UPET was used to calculate the elastic constant C13, longitudinal speed of sound and Debye temperature of 9 crystals that contain molybdenum with PET-OMat-S, and the results were entered in the table.

| crystal | C13 (GPa) | longitudinal speed of sound (km/s) | elastic Debye temperature (K) |
|---|---|---|---|
| NbRuMo2O10 (P4mm) | 56.17 | 6.22 | 462.1 |
| Hf6Ga2Mo (P-62m) | 107.22 | 3.54 | 190.6 |
| TiMoN (I4_1md) | 141.15 | 6.58 | 472.6 |
| HfMoN (P3m1) | 149.54 | 5.51 | 410.3 |
| ZrHf2MoN4 (P3m1) | 185.04 | 6.16 | 492.0 |
| ZrHfMoN3 (P3m1) | 185.31 | 6.07 | 446.6 |
| TaW6Mo (R-3m) | 202.10 | 5.02 | 348.3 |
| HfMoN2 (P312) | 202.46 | 6.54 | 540.8 |
| ZrCrMo4N6 (P3m1) | 207.47 | 7.94 | 702.9 |

The longitudinal speed of sound ranged from 3.54 km/s for Hf6Ga2Mo to 7.94 km/s for ZrCrMo4N6. The table showed a tendency for crystals of higher Debye temperature to have a higher longitudinal speed of sound. An exception was ZrHf2MoN4: its Debye temperature of 492.0 K was higher than the 462.1 K of NbRuMo2O10, yet its longitudinal speed of sound, 6.16 km/s, was lower than that of NbRuMo2O10, 6.22 km/s. Divided into the 6 crystals that contain nitrogen and the remaining ones, the table gave mean values of longitudinal speed of sound of 6.47 km/s and 4.93 km/s.